Calculated band gap and formation energy for 9 crystals of space group Imm2 that contain boron. Method PBE, program VASP. The mean atomic mass column comes from the formula, not from the calculations.

| crystal | band gap (eV) | formation energy (eV/atom) | mean atomic mass (u) |
|---|---|---|---|
| GaIn2B2Sb5 | 0.000 | 0.22 | 93.0 |
| Ga2WB2 | 0.000 | 0.27 | 69.0 |
| In4BAsP4 | 0.000 | 0.00 | 66.9 |
| Al3B2Sb4As | 0.000 | 0.19 | 66.5 |
| AlB4Sb3As2 | 0.000 | 0.25 | 58.5 |
| Al6BAs6P | 0.975 | −0.35 | 46.7 |
| B5Sb3N2 | 0.000 | 0.52 | 44.7 |
| In2B3PN4 | 0.000 | 0.04 | 34.9 |
| AlGaBP3 | 0.794 | −0.28 | 33.4 |

Of all entries, B5Sb3N2 has the highest formation energy and Al6BAs6P the lowest (0.52 eV/atom and −0.35 eV/atom). In most rows a higher formation energy goes with a smaller band gap.

PBE usually gives band gaps below the measured values.